Computed values: formation energy, minimum direct gap and effective electron mass of crystals of space group I-42m

The table covers 8 crystals of space group I-42m. Its columns give the formation energy, minimum direct gap and effective electron mass, computed with PBEsol in ABINIT. One column is different: the mean atomic mass is taken from the formula, not from the calculations.

<table>
<tr><th>crystal</th><th>mean atomic mass (u)</th><th>formation energy (eV/atom)</th><th>minimum direct gap (eV)</th><th>electron mass (mₑ)</th></tr>
<tr><td>Al4SbAs3</td><td>57</td><td>-0.3426</td><td>1.03</td><td>0.2</td></tr>
<tr><td>KAg2PS4</td><td>52</td><td>-0.4979</td><td>1.67</td><td>0.2</td></tr>
<tr><td>Rb2KVO8</td><td>32</td><td>-1.3491</td><td>1.32</td><td>3.5</td></tr>
<tr><td>Rb2KNbO8</td><td>36</td><td>-1.4398</td><td>3.00</td><td>2.3</td></tr>
<tr><td>Rb2KTaO8</td><td>43</td><td>-1.4737</td><td>3.28</td><td>1.5</td></tr>
<tr><td>HfTiSn2O8</td><td>49</td><td>-2.4665</td><td>2.48</td><td>0.5</td></tr>
<tr><td>LaLuAl2O6</td><td>46</td><td>-3.3537</td><td>3.84</td><td>0.7</td></tr>
<tr><td>BaSrZr2O6</td><td>50</td><td>-3.3660</td><td>3.55</td><td>0.7</td></tr>
</table>

The minimum direct gap ranges from 1.03 eV for Al4SbAs3 to 3.84 eV for LaLuAl2O6. Here minimum direct gap and formation energy mostly move in opposite directions. A larger minimum direct gap usually comes with a lower formation energy. KAg2PS4 and Rb2KVO8 break the pattern. With 1.67 eV against 1.32 eV, KAg2PS4 has the larger minimum direct gap. Its formation energy of -0.4979 eV/atom is higher than the -1.3491 eV/atom of Rb2KVO8.